Minimum optical phonon frequency, elastic constant C12 and maximum zone-centre phonon frequency without LO shift of crystals that contain selenium

The table below lists the minimum optical phonon frequency, elastic constant C12 and maximum zone-centre phonon frequency without LO shift of 11 crystals that contain selenium, all calculated with PBEsol in CP2K.

| crystal | min. optical phonon at Γ (cm⁻¹) | C12 (GPa) | max. phonon at Γ, no LO shift (cm⁻¹) |
|---|---|---|---|
| TaNbSe8 (P422) | 92 | 27.75 | 264.6 |
| Ge7Te6Se (R3) | 65 | 20.35 | 169.7 |
| Ba2HfSe2S2 (I4/mmm) | 61 | 31.60 | 351.6 |
| LiZnPSe4 (I-4) | 52 | 11.02 | 415.5 |
| SnPbSeS (R3m) | 52 | 27.83 | 182.6 |
| Hg4Se3S (P3m1) | 19 | 45.11 | 246.8 |
| AlCd2AuSe4 (I-42m) | 17 | 52.62 | 331.8 |
| Hg4TeSe2S (P3m1) | 16 | 42.44 | 240.7 |
| CdPbSe2 (P3m1) | 12 | 28.19 | 179.8 |
| AlInSe3 (P6_3/mmc) | -86 | 66.67 | 354.6 |
| GePbTeSe (P4/mmm) | -126 | 52.09 | 113.3 |

At the top end of the elastic constant C12 range sits AlInSe3 with 66.67 GPa, and at the bottom end sits LiZnPSe4 with 11.02 GPa. A higher minimum optical phonon frequency mostly comes with a lower elastic constant C12 in this table, though not in every case. Counterexample: Hg4Se3S, minimum optical phonon frequency 19 cm⁻¹, elastic constant C12 45.11 GPa, against CdPbSe2, minimum optical phonon frequency 12 cm⁻¹, elastic constant C12 28.19 GPa. The minimum optical phonon frequency is higher for Hg4Se3S, the elastic constant C12 higher.

Negative values in the phonon frequency table are imaginary frequencies. Where they appear, the structure is not stable as given.